### Crystals of space group I4/mmm: maximum atomic spin moment, volume per atom and density from calculations

The table below lists 14 crystals of space group I4/mmm with their maximum atomic spin moment, volume per atom and density. All of these values come from PBE calculations run in the unnamed code.

| crystal | max. spin moment of an atom (μB) | volume per atom (Å³) | density (g/cm³) |
|---|---|---|---|
| Co2NiCu11Pt2 | 1.63 | 12.314 | 10.7 |
| Mn2CoNi12Pt | 3.28 | 11.521 | 9.6 |
| Ni | 0.13 | 10.908 | 8.9 |
| ZrRu2N3 | 0.43 | 10.656 | 8.7 |
| Fe | 1.55 | 10.790 | 8.6 |
| TiAl2Ir | 0.91 | 14.780 | 8.3 |
| CePd2P2 | 0.47 | 17.114 | 8.1 |
| LaMnBiAs | 3.16 | 24.667 | 8.0 |
| Mn2Bi2Se2O3 | 3.48 | 17.448 | 7.8 |
| Nd2CoO4 | 2.98 | 12.713 | 7.7 |
| Ba2MnMoO6 | 3.88 | 13.777 | 6.3 |
| TiAl2Rh | 0.86 | 14.840 | 5.7 |
| KFe2As2 | 0.91 | 19.858 | 5.0 |
| TiAl2Co | 0.65 | 13.933 | 4.8 |

Knowing the maximum atomic spin moment of a crystal here doesn't let you guess its volume per atom. There is no clear pattern between them. The 4 crystals that contain manganese have a mean maximum atomic spin moment of 3.45 μB. For the rest, the mean is 1.05 μB.